## Results for crystals of three elements: minimum direct gap, density and volume per atom

Here we summarize PBEsol calculations in SIESTA of the minimum direct gap, density and volume per atom for 11 crystals of three elements. Note that the mean atomic mass comes from the formula alone, not from the calculations.

<table>
<tr><th>crystal</th><th>minimum direct gap (eV)</th><th>mean atomic mass (u)</th><th>density (g/cm³)</th><th>volume per atom (Å³)</th></tr>
<tr><td>Zn2CdTe3 (P3m1)</td><td>0.9</td><td>104.3</td><td>5.7</td><td>30.613</td></tr>
<tr><td>Cs2TiCl6 (Fm-3m)</td><td>2.2</td><td>58.5</td><td>3.3</td><td>29.248</td></tr>
<tr><td>KNaS (Pnma)</td><td>2.5</td><td>31.4</td><td>2.1</td><td>24.779</td></tr>
<tr><td>Ca3SbN (Pm-3m)</td><td>0.3</td><td>51.2</td><td>3.8</td><td>22.211</td></tr>
<tr><td>CuInS2 (I-42d)</td><td>0.2</td><td>60.6</td><td>4.8</td><td>21.176</td></tr>
<tr><td>ZrHfS4 (P2_1/m)</td><td>0.8</td><td>66.3</td><td>5.7</td><td>19.350</td></tr>
<tr><td>K2SiF6 (Fm-3m)</td><td>7.6</td><td>24.5</td><td>2.9</td><td>13.954</td></tr>
<tr><td>Ca3WO6 (R-3)</td><td>3.3</td><td>40.0</td><td>4.8</td><td>13.811</td></tr>
<tr><td>MgSc2O4 (R3m)</td><td>3.3</td><td>25.5</td><td>3.5</td><td>12.135</td></tr>
<tr><td>YVO4 (I4_1/a)</td><td>2.7</td><td>34.0</td><td>4.8</td><td>11.652</td></tr>
<tr><td>Al3BN4 (P-43m)</td><td>3.2</td><td>18.5</td><td>3.3</td><td>9.284</td></tr>
</table>

Of all the crystals listed, Zn2CdTe3 has the largest volume per atom (30.613 Å³) and Al3BN4 the smallest (9.284 Å³). As a rule, the mean atomic mass is higher where the volume per atom is larger, with some exceptions.

The trend does not hold for KNaS and ZrHfS4. With 24.779 Å³ against 19.350 Å³, KNaS has the larger volume per atom, and still its mean atomic mass, at 31.4 u, is lower than that of ZrHfS4, at 66.3 u. The mean volume per atom is 12.533 Å³ for the 3 crystals that contain oxygen and 21.327 Å³ for all others.